These are my r2SCAN+D3(BJ) results from VASP 6.6.1 for 15 sheets that contain tellurium, listing the layer spacing and energy above the bulk of each.

\begin{tabular}{lrrr}
\hline
crystal & form & layer spacing (Å) & energy above the bulk (J/m²) \\
\hline
ZrPt2Te3Se3 & 2 layers & 6.16 & 0.434 \\
TiTe2 & 2 layers & 6.67 & 0.442 \\
WTeS & 2 layers & 6.71 & 0.631 \\
BiTeI & 4 layers & 7.07 & 0.278 \\
InSiTe3 & 2 layers & 7.22 & 0.288 \\
Ga2TeS & 4 layers & 8.03 & 0.321 \\
Ga2TeSe & 3 layers & 8.29 & 0.271 \\
Ga2InTeSe2 & 2 layers & 8.42 & 0.260 \\
GaIn3Te4 & 3 layers & 8.80 & 0.249 \\
Ti2PTe2 & 3 layers & 9.66 & 0.440 \\
Sb2TeSe2 & 3 layers & 9.91 & 0.380 \\
InSbTe2Se & 2 layers & 10.02 & 0.356 \\
Bi2Te2S & 2 layers & 10.18 & 0.311 \\
BiSbTe3 & 3 layers & 10.42 & 0.330 \\
Bi3SbTe6 & 2 layers & 10.49 & 0.321 \\
\hline
\end{tabular}

I get the largest layer spacing for Bi3SbTe6, 10.49 Å, and the smallest layer spacing for ZrPt2Te3Se3, 6.16 Å. The energy above the bulk tells you little about the layer spacing in this table. I don't see a consistent pattern. I get a mean layer spacing of 10.21 Å for the 4 crystals that contain antimony and 7.93 Å for all others.